Calculations with UPET 0.3.1 at the PET-OMat-S level have now been completed for 10 crystals of space group I-4m2 that contain tin, and the table gives their volume per atom, minimum optical phonon frequency, maximum zone-centre phonon frequency without LO shift and density.

```
crystal    volume per atom (Å³)  min. optical phonon at Γ (cm⁻¹)  max. phonon at Γ, no LO shift (cm⁻¹)  density (g/cm³)
SnBi                       31.7                            30.98                                    75             8.57
Ta2Ge2SnC                  21.9                            38.16                                   643             8.07
SnBi2Se4                   30.0                           −79.03                                   136             6.75
Mo3Ge5Sn2                  24.3                          −112.83                                   370             6.07
In2SnSe4                   27.5                           −72.98                                   206             5.73
Ge2Sn3C                    25.0                            46.55                                   420             5.69
SnSeSN2                    15.9                           −60.95                                   602             5.38
GeSn2                      32.3                            40.31                                   210             5.32
Ge4Sn                      26.4                            45.61                                   262             5.15
Si2Ge3Sn                   24.4                            61.90                                   370             4.46
```

Crystals with a larger volume per atom mostly have a lower maximum zone-centre phonon frequency without LO shift, though not in every case. The trend does not hold for GeSn2 and SnBi2Se4. Although GeSn2 has the larger volume per atom (32.3 Å³ against 30.0 Å³), its maximum zone-centre phonon frequency without LO shift is higher: 210 cm⁻¹ against 136 cm⁻¹. For maximum zone-centre phonon frequency without LO shift, the range runs from 75 cm⁻¹ for SnBi up to 643 cm⁻¹ for Ta2Ge2SnC. Negative values in the phonon frequency table are imaginary frequencies written with a minus sign. A structure with such a frequency is not stable in this form.